Calculated values of change in volume per atom, distance to the site's neighbours and substitution energy for 6 boron-doped crystals follow. All runs used SevenNet-l3i5 in SevenNet 0.13.0.

```
crystal     crystal structure                     defect  change in volume (%)  mean distance to neighbours (Å)  substitution energy (eV)
SiO2                     C2/c  B-doped, cell of 24 atoms                −3.752                            1.470                       4.1
TiSiC2                   P3m1  B-doped, cell of 36 atoms                −1.766                            1.814                       2.2
Zn3Hg3SeS5               P3m1  B-doped, cell of 36 atoms                −2.252                            2.020                       2.3
ZrHfAl4C5                 R3m  B-doped, cell of 33 atoms                 0.918                            2.111                       1.4
TiTa3C4                 Pm-3m  B-doped, cell of 32 atoms                 0.671                            2.266                       0.3
Zr2InC               P6_3/mmc  B-doped, cell of 32 atoms                 0.752                            2.370                       0.9
```

The largest distance to the site's neighbours belongs to B-doped Zr2InC, the smallest to B-doped SiO2. Substitution energy and distance to the site's neighbours mostly move in opposite directions here. Compare B-doped Zn3Hg3SeS5 and B-doped TiSiC2: the substitution energy is 2.3 eV against 2.2 eV, the distance to the site's neighbours 2.020 Å against 1.814 Å, so B-doped Zn3Hg3SeS5 combines a higher substitution energy with a distance to the site's neighbours that is larger. All defects are neutral. Their energies refer to exchange of atoms with the pure elements.